# Computed volume per atom, band gap and density in crystals of space group P-43m that contain nitrogen

The table lists 7 crystals of space group P-43m that contain nitrogen with their volume per atom, band gap and density, all calculated with rev-vdW-DF2 in CP2K.

| crystal | volume per atom (Å³) | band gap (eV) | density (g/cm³) |
|---|---|---|---|
| In4Sb3N | 30.403 | 0.0 | 5.72 |
| Al4Sb3N | 23.674 | 0.0 | 4.27 |
| B4As3N | 11.657 | 0.2 | 5.02 |
| B4AsN3 | 7.801 | 0.7 | 4.26 |
| Al3BN4 | 9.347 | 3.4 | 3.28 |
| InB3N4 | 8.206 | 3.4 | 5.14 |
| AlB3N4 | 7.056 | 3.7 | 3.40 |

No crystal here has a volume per atom above that of In4Sb3N, which is 30.403 Å³, and none has one below that of AlB3N4, which is 7.056 Å³. In most cases a crystal whose band gap is larger than another's has a volume per atom that is smaller. One case against the tendency: Al3BN4 has a band gap of 3.4 eV and B4AsN3 one of 0.7 eV, but the volume per atom of Al3BN4 (9.347 Å³) is larger than that of B4AsN3 (7.801 Å³).